# Crystals of space group Cm that contain sulfur and their band gaps

This table presents the band gaps of 13 crystals of space group Cm that contain sulfur. The values were computed with LDA using GPAW. The crystal structures used in these calculations had previously been relaxed with PBE+D3(BJ). The mean atomic mass given in the table is derived from the composition rather than from the calculations.

| crystal | mean atomic mass (u) | band gap (eV) |
|---|---|---|
| NbWSe2S2 | 83.1 | 0.00 |
| Ta3MoS8 | 74.6 | 0.00 |
| TiWSe2S2 | 75.6 | 0.00 |
| NbAsS4 | 49.3 | 0.00 |
| V2SbAsS6 | 49.1 | 0.00 |
| TaMoTe2S2 | 99.4 | 0.00 |
| In6Se5S | 93.0 | 0.20 |
| GaIn3Se3S | 85.4 | 0.32 |
| ZrHfSe2S2 | 82.0 | 0.34 |
| Sn5Se7S3 | 82.8 | 0.37 |
| MoTeS | 85.2 | 0.63 |
| Ga6Se5S | 70.4 | 0.70 |
| Al6Se5S | 49.1 | 1.10 |

The sequence Al6Se5S 1.10 eV, Ga6Se5S 0.70 eV, In6Se5S 0.20 eV shows the band gap shrinking with each step down the group. The values of the band gap and the mean atomic mass vary independently of each other in this table, as far as can be seen.